### Computed mean nearest-neighbour distances for a set of crystals of three elements

For 8 crystals of three elements, the mean nearest-neighbour distances were computed with SevenNet-0 using SevenNet, and the results are collected in the following table. Mean atomic masses were derived from the formulas and are not outputs of the calculations.

```json
[
  {"crystal": "Ga5InN6", "structure": "Cm", "mean nearest-neighbour distance (Å)": 1.9762, "mean atomic mass (u)": 45.6},
  {"crystal": "Si2GeC", "structure": "Pmn2_1", "mean nearest-neighbour distance (Å)": 2.0375, "mean atomic mass (u)": 35.2},
  {"crystal": "Hf2Ta5C7", "structure": "I4/mmm", "mean nearest-neighbour distance (Å)": 2.2418, "mean atomic mass (u)": 96.1},
  {"crystal": "Ti3TaN4", "structure": "Pmm2", "mean nearest-neighbour distance (Å)": 2.1628, "mean atomic mass (u)": 47.6},
  {"crystal": "Ti4NbN5", "structure": "R-3m", "mean nearest-neighbour distance (Å)": 2.1347, "mean atomic mass (u)": 35.4},
  {"crystal": "Zn3SeS2", "structure": "P3m1", "mean nearest-neighbour distance (Å)": 2.3766, "mean atomic mass (u)": 56.5},
  {"crystal": "PtIrO4", "structure": "Cmmm", "mean nearest-neighbour distance (Å)": 1.9895, "mean atomic mass (u)": 75.2},
  {"crystal": "KNa3Se2", "structure": "C2/m", "mean nearest-neighbour distance (Å)": 2.9322, "mean atomic mass (u)": 44.3}
]
```

For the crystals listed here, the mean nearest-neighbour distance and the mean atomic mass appear to be unrelated. The smallest mean nearest-neighbour distance was calculated for Ga5InN6, 1.9762 Å, whereas KNa3Se2 reaches the largest mean nearest-neighbour distance in the set, 2.9322 Å. Ga5InN6 and PtIrO4 have nearly the same mean nearest-neighbour distance (1.9762 Å and 1.9895 Å) but clearly different mean atomic masses (45.6 u and 75.2 u).